Computed outward shift of the neighbours, maximum shift of a host atom and defect formation energy for point defects in crystals that contain nitrogen

I calculated the outward shift of the neighbours, maximum shift of a host atom and defect formation energy of 11 point defects in crystals that contain nitrogen with PET-OMat-S, running UPET, and set out the values in the table below.

```
crystal    crystal structure                                                                    defect  mean outward shift of neighbours (Å)  max. shift of a host atom (Å)  defect formation energy (eV)
AlBN2                     Cm                          B-on-Al antisite (4-fold site), cell of 32 atoms                                 −0.24                            0.3                          1.26
Ti5SiN8                  I-4                         Si-on-Ti antisite (site 1 of 2), cell of 28 atoms                                 −0.15                            0.2                          0.81
Sn3N4                 P6_3/m                                 N vacancy (site 1 of 2), cell of 27 atoms                                 −0.12                            0.2                          1.25
CrMoN2                  Pmm2                                       Cr-on-Mo antisite, cell of 32 atoms                                 −0.04                            0.0                         −0.38
WMoN2                   P3m1                                        Mo-on-W antisite, cell of 36 atoms                                  0.01                            0.0                         −0.20
Ga3AlN4                P-43m                                       Ga-on-Al antisite, cell of 32 atoms                                  0.06                            0.1                          1.85
Ti2CN                   R-3m                        Ti vacancy (next to 3 C and 3 N), cell of 31 atoms                                  0.07                            0.1                          5.73
Si4GeSnN8                 Pm                         Ge-on-Si antisite (site 3 of 4), cell of 28 atoms                                  0.09                            0.1                          2.23
BN                     I-4m2  B-on-N antisite, −2% biaxial strain in the (001) plane, cell of 32 atoms                                  0.10                            0.2                         10.48
ScAlN2                P4/mmm                                              Al vacancy, cell of 31 atoms                                  0.21                            0.2                          5.84
HfSi2N4                  R3m                                Si vacancy (3-fold site), cell of 27 atoms                                  0.38                            1.1                          5.13
```

Looking down the table, I see that the crystals with a larger outward shift of the neighbours mostly show a higher defect formation energy too. Consider the Cr-on-Mo antisite in CrMoN2 and the B-on-Al antisite in AlBN2. The outward shift of the neighbours is −0.04 Å for the Cr-on-Mo antisite in CrMoN2 and −0.24 Å for the B-on-Al antisite in AlBN2, so the Cr-on-Mo antisite in CrMoN2 has the larger outward shift of the neighbours. Its defect formation energy, however, is lower: −0.38 eV, as against 1.26 eV. The largest outward shift of the neighbours in the table belongs to the Si vacancy in HfSi2N4 and the smallest to the B-on-Al antisite in AlBN2.

The defect energies here assume that any atom added or removed is exchanged with its pure element. The defects themselves are neutral.